**Survey of crystals that contain germanium: volume per atom and density**

Below are 7 crystals that contain germanium with their volume per atom and density. Every value comes from a SevenNet-0 calculation in SevenNet.

| crystal | volume per atom (Å³) | density (g/cm³) |
|---|---|---|
| MnCu4HgGe2Te8 (Amm2) | 28.91 | 6.0 |
| TiGe (P6_3/mmc) | 22.29 | 4.5 |
| LiYZn4Ge4 (P4mm) | 19.00 | 5.7 |
| BaGeCO (P3m1) | 17.69 | 5.6 |
| ThGeO4 (I4_1/amd) | 14.69 | 6.9 |
| HfZn2GeO6 (R3) | 10.85 | 7.3 |
| Hf2GeO6 (P-3m1) | 10.41 | 9.3 |

In general, the volume per atom is smaller where the density is higher, though not in every case. MnCu4HgGe2Te8 and BaGeCO go against the tendency. With 6.0 g/cm³ against 5.6 g/cm³, the density of MnCu4HgGe2Te8 is higher, while its volume per atom, 28.91 Å³, is larger than that of BaGeCO, 17.69 Å³. For MnCu4HgGe2Te8 the volume per atom is larger than for BaGeCO, but the mean atomic mass is larger still, 105 u against 59 u. Density being mean atomic mass over volume per atom, MnCu4HgGe2Te8 ends up the denser crystal. The volume per atom ranges from 10.41 Å³ for Hf2GeO6 to 28.91 Å³ for MnCu4HgGe2Te8. A mean volume per atom of 13.41 Å³ holds for the 4 crystals that contain oxygen, against 23.40 Å³ for the rest.